Using VASP with optB88-vdW, we calculated the density of states near the Fermi level and work function for 8 films that contain platinum. The table shows what came out. The crystal structures had been relaxed with PBE before these calculations.

| crystal | crystal structure | film | DOS within 0.2 eV of the Fermi level (states/eV per atom) | work function (eV) |
|---|---|---|---|---|
| PtSi(001) | Pnma | 9.0 Å | 0.46 | 5.0 |
| CuPt(11-20) | WC type | 8.2 Å | 0.82 | 5.2 |
| LuPtBi(110) | half-Heusler | 11.8 Å | 0.21 | 4.1 |
| Ni3AuPt(100) | – | 8 Å, Au at the surface | 1.59 | 5.3 |
| MnNi3Pt(100) | – | 8 Å, Mn at the surface | 1.20 | 4.5 |
| AlPt(110) | CsCl type | 15.3 Å | 0.37 | 4.9 |
| Pt4Si2GePb(010) | – | 12 Å, Pb at the surface | 0.43 | 4.4 |
| Pt2SiGe(100) | Pmn2_1 | 5.5 Å | 0.46 | 5.0 |

On the whole, the work function goes up with the density of states near the Fermi level: where the density of states near the Fermi level is higher, the work function tends to be larger too. The tendency does not hold everywhere. Compare MnNi3Pt(100) and PtSi(001): the density of states near the Fermi level is 1.20 states/eV per atom for MnNi3Pt(100) and 0.46 states/eV per atom for PtSi(001), while the work function is 4.5 eV for MnNi3Pt(100) and 5.0 eV for PtSi(001), so the work function of MnNi3Pt(100) is smaller. Ni3AuPt(100) has the largest work function here, 5.3 eV, while LuPtBi(110) has the smallest work function, 4.1 eV.